**Crystals that contain manganese: Debye temperature, elastic constant C11 and elastic constant C13**

The following table holds calculated Debye temperature, elastic constant C11 and elastic constant C13 for 14 crystals that contain manganese. GPAW was used with PBEsol for all of them.

\begin{tabular}{lrrrr}
\hline
crystal & structure & elastic Debye temperature (K) & C11 (GPa) & C13 (GPa) \\
\hline
MnInBr3 & R3m & 174 & 46.67 & 19.2 \\
MnInCl3 & R3m & 231 & 57.17 & 23.9 \\
KLiMnS2 & I-4m2 & 280 & 71.43 & 14.4 \\
KMnAgS2 & I-4m2 & 217 & 76.43 & 17.5 \\
MnInF3 & R3m & 264 & 92.38 & 51.6 \\
MnZnSe2 & P-3m1 & 224 & 98.65 & 49.2 \\
MnCd2 & P4/mmm & 239 & 111.75 & 46.1 \\
MnZn2 & P4/mmm & 330 & 155.17 & 66.5 \\
MnZn2Au & P4/mmm & 280 & 227.44 & 123.0 \\
MnPt & P4/mmm & 317 & 267.88 & 161.9 \\
MnAl2Mo3 & P4mm & 494 & 338.71 & 154.6 \\
MnSi2 & P4/mmm & 654 & 357.62 & 117.6 \\
MnCr3AlGa & P4mm & 595 & 375.28 & 148.2 \\
MnFeNi & P3m1 & 620 & 556.92 & 136.3 \\
\hline
\end{tabular}

The Debye temperature and the elastic constant C11 tend to rise together. There may be exceptions. Not every pair follows the trend. For KLiMnS2, the Debye temperature is 280 K and the elastic constant C11 is 71.43 GPa. For MnZnSe2, they are 224 K and 98.65 GPa. So KLiMnS2 has the higher Debye temperature but the lower elastic constant C11. MnInCl3 and KMnAgS2 are another exception. MnInCl3 has the higher Debye temperature, with 231 K against 217 K. Yet its elastic constant C11 of 57.17 GPa is lower than that of KMnAgS2, which is 76.43 GPa. Split the table into two groups. The 3 crystals that contain indium have a mean Debye temperature of 223 K. The rest have a mean of 386 K.